Worked example: isotopically pure lattice thermal conductivity at 300 K and maximum zone-centre phonon frequency without LO shift of crystals that contain arsenic

The following table collects the isotopically pure lattice thermal conductivity at 300 K and maximum zone-centre phonon frequency without LO shift for 17 crystals that contain arsenic. Every entry comes from a calculation with r2SCAN in the unnamed plane-wave code.

```
crystal       structure  lattice thermal conductivity at 300 K, single isotopes (W/(m K))  max. phonon at Γ, no LO shift (cm⁻¹)
In2CuAsSe2        I-4m2                                                              7.34                                   221
Ga4Sb3As           Amm2                                                             22.44                                   233
GaIn3As4           Pmm2                                                             16.72                                   245
Ga5Sb4As            R3m                                                             21.40                                   251
Ga4In2Sb3As3       P3m1                                                             15.52                                   254
CoAs2            P2_1/c                                                             27.58                                   323
In5AsP4            Imm2                                                             38.44                                   335
AlGa3Sb2As2        Cmm2                                                             26.20                                   335
AlIn2SbAs2           Cm                                                             13.87                                   341
GaAlAs2            P3m1                                                             37.32                                   360
Al2GaIn2As5         R3m                                                             19.26                                   373
CuGeAsS             R3m                                                             14.81                                   379
Al2Ga3As5           R3m                                                             36.55                                   385
Al5GaAs6           P3m1                                                             52.83                                   392
Al7As6P             R3m                                                             62.40                                   448
B3SbAsP            P3m1                                                            179.43                                   760
B5SbAs3P            R3m                                                            256.79                                   766
```

Now compare maximum zone-centre phonon frequency without LO shift with isotopically pure lattice thermal conductivity at 300 K. On the whole, the crystals with a higher maximum zone-centre phonon frequency without LO shift are also the ones whose isotopically pure lattice thermal conductivity at 300 K is higher. An exception appears with AlIn2SbAs2 and Ga4Sb3As. Although AlIn2SbAs2 has the higher maximum zone-centre phonon frequency without LO shift (341 cm⁻¹ against 233 cm⁻¹), its isotopically pure lattice thermal conductivity at 300 K of 13.87 W/(m K) is lower than the 22.44 W/(m K) of Ga4Sb3As. Reading down the maximum zone-centre phonon frequency without LO shift column, B5SbAs3P has the highest value at 766 cm⁻¹, and In2CuAsSe2 has the lowest at 221 cm⁻¹. Splitting the table helps here. The 4 crystals that contain phosphorus average 577 cm⁻¹ in maximum zone-centre phonon frequency without LO shift, while the rest average 315 cm⁻¹.